The table lists the volume per atom and Poisson's ratio of 15 crystals that contain sulfur, calculated with vdW-DF-cx in SIESTA 5.4.2.

| crystal | structure | volume per atom (Å³) | Poisson's ratio |
|---|---|---|---|
| WS2 | P6_3/mmc | 17.66 | 0.195 |
| PtS2 | CdI2 type | 17.51 | 0.202 |
| Ca2SeS | P4/mmm | 24.27 | 0.219 |
| GePbSeS | R3m | 24.54 | 0.250 |
| Sn2SeS | R-3m | 26.08 | 0.259 |
| PbS | rock salt | 26.50 | 0.267 |
| TiPbSO2 | P4/mmm | 15.24 | 0.275 |
| GeS2 | P4_2/nmc | 21.76 | 0.277 |
| CdSn2Se2S | P3m1 | 24.84 | 0.311 |
| WS2 | Pa-3 | 16.96 | 0.336 |
| ZnS | P6_3mc | 19.43 | 0.355 |
| ZnCuAgSnS4 | I-4 | 21.55 | 0.373 |
| ZnAg2SnS4 | I-42m | 23.04 | 0.382 |
| CdS | P6_3mc | 24.80 | 0.391 |
| CdHgSeS | P3m1 | 26.72 | 0.408 |

CdHgSeS has the highest Poisson's ratio in the table (0.408), and WS2 (P6_3/mmc) has the lowest Poisson's ratio (0.195). No clear relation between volume per atom and Poisson's ratio is apparent in this set. Averaged over the 3 crystals that contain cadmium, the Poisson's ratio is 0.370. The other crystals average 0.283.